This brief covers 15 crystals that contain nitrogen. The maximum zone-centre phonon frequency without LO shift, elastic constant C33 and elastic constant C13 in the table come from my PET-OMat-S calculations in UPET 0.3.1.

```
crystal	structure	max. phonon at Γ, no LO shift (cm⁻¹)	C33 (GPa)	C13 (GPa)
Y2Mn2N3Cl3	P-6m2	568.40	50	15.20
Ga2InSb2N	P3m1	497.99	100	31.50
Sc2AsN	P3m1	514.79	139	74.39
Y2ScGaN4	P-42m	591.73	151	101.20
VGeN2	R-3m	455.90	234	39.42
ScAl2InN4	P4/mmm	727.66	323	143.93
Nb2MoN3	I4/mmm	624.10	337	161.51
ScGaInN3	P3m1	596.75	346	85.14
HfNbCrN3	I4mm	690.44	374	139.21
Sc2AlIn2N5	R3m	642.22	389	85.20
TaVN	P4/nmm	556.33	444	161.61
ZrNbN2	P-3m1	445.22	496	185.19
Zr3W2N5	P-6m2	582.90	553	154.87
TiNbN2	P-6m2	614.16	695	121.01
NbN	WC type	530.22	747	149.13
```

As a rule, the elastic constant C33 is higher where the elastic constant C13 is higher, with some exceptions. I note an exception in Nb2MoN3 and TiNbN2. The elastic constant C13 is 161.51 GPa for Nb2MoN3 and 121.01 GPa for TiNbN2, and the elastic constant C33 is 337 GPa and 695 GPa, so the elastic constant C33 of Nb2MoN3 is lower. Averaged over the 5 crystals that contain niobium, the elastic constant C33 is 530 GPa, against 273 GPa for the rest. I find the highest elastic constant C33 for NbN (747 GPa) and the lowest for Y2Mn2N3Cl3 (50 GPa).